# Crystals of space group R-3m that contain nitrogen and their elastic constant C12 and mean nearest-neighbour distance

Here are 9 crystals of space group R-3m that contain nitrogen, and for each one we've got the elastic constant C12 and mean nearest-neighbour distance, computed with SevenNet-0 using SevenNet 0.13.0.

```
crystal   C12 (GPa)  mean nearest-neighbour distance (Å)
Ti3Nb2N5        180                               2.1561
Y2ScAlN4        155                               2.2775
TaVCN           229                               2.1400
Zr3Ge3N8        163                               2.0696
Zr2SeN           87                               2.4380
Zr3Sn3N8        135                               2.1439
RbTaN2          124                               2.3408
CrMoN2          159                               2.0751
Zr3Si3N8        181                               1.9740
```

- Crystals with a higher elastic constant C12 mostly have a smaller mean nearest-neighbour distance.
- It doesn't hold for Ti3Nb2N5 compared with CrMoN2. Its elastic constant C12 is higher (180 GPa against 159 GPa), yet its mean nearest-neighbour distance, at 2.1561 Å, is larger than that of CrMoN2, at 2.0751 Å.
- The highest elastic constant C12 in the table belongs to TaVCN, at 229 GPa, and the lowest to Zr2SeN, at 87 GPa.
- In the series Zr3Si3N8 181 GPa, Zr3Ge3N8 163 GPa, Zr3Sn3N8 135 GPa, one element moves down its group, and elastic constant C12 decreases every time.